The table lists maximum gap near the Fermi level and maximum atomic spin moment for 11 point defects in crystals that contain hafnium. All values were calculated with PBEsol in GPAW.

```
crystal     crystal structure                                      defect  max. gap near the Fermi level (eV)  max. spin moment of an atom (μB)
HfSiO4                  F-43m                  Bi-doped, cell of 24 atoms                               3.889                              0.14
HfTi2SiO8                  Pm                                     6.25% F                               1.996                              0.27
HfSiGeSnO8               Imm2                  Bi-doped, cell of 48 atoms                               1.020                              0.18
ZrHfO4                 P2_1/m                                     12.5% N                               2.409                              0.22
HfTiAl4O10               Amm2  Al vacancy (site 1 of 2), cell of 47 atoms                               2.371                              0.39
HfO2                   Pca2_1                                      25% Nb                               3.002                              0.66
ZrHfGe2O8                P422                Ge vacancy, cell of 23 atoms                               3.189                              0.40
HfSeS                       –                              8.33% P, sheet                               0.680                              0.06
ZrHf3O8                 I-42m                  Bi-doped, cell of 24 atoms                               3.131                              0.17
HfSi5N8                   I-4            N interstitial, cell of 29 atoms                               1.805                              0.14
ZrHf2GeO8               I-42m            F interstitial, cell of 25 atoms                               3.977                              0.09
```

The maximum atomic spin moment is largest for HfO2 with 25% Nb (0.66 μB) and smallest for HfSeS with 8.33% P (0.06 μB). The maximum gap near the Fermi level does not follow the maximum atomic spin moment in any clear way.